# Table of formation energy, mean nearest-neighbour distance and band gap for crystals that contain tin

The table lists the formation energy, mean nearest-neighbour distance and band gap of 8 crystals that contain tin, calculated with r2SCAN in VASP.

```
crystal,structure,formation energy (eV/atom),mean nearest-neighbour distance (Å),band gap (eV)
Sn4TeS3,R-3m,-0.34,2.95,0.0
CuSn,R-3m,0.21,2.75,0.0
Sn2C,antifluorite,1.49,2.73,0.0
Ni3Sn,I4/mmm,-0.11,2.59,0.0
Si4Ge6SnPb,Pm,0.10,2.43,0.2
HfGeSn2P4,Cm,-0.10,2.41,0.6
TiSn2Pb3O9,Pm,-1.93,2.07,2.4
TiSnF6,Fm-3m,-3.18,1.94,2.7
```

As a rule, a larger band gap goes with a smaller mean nearest-neighbour distance in this table.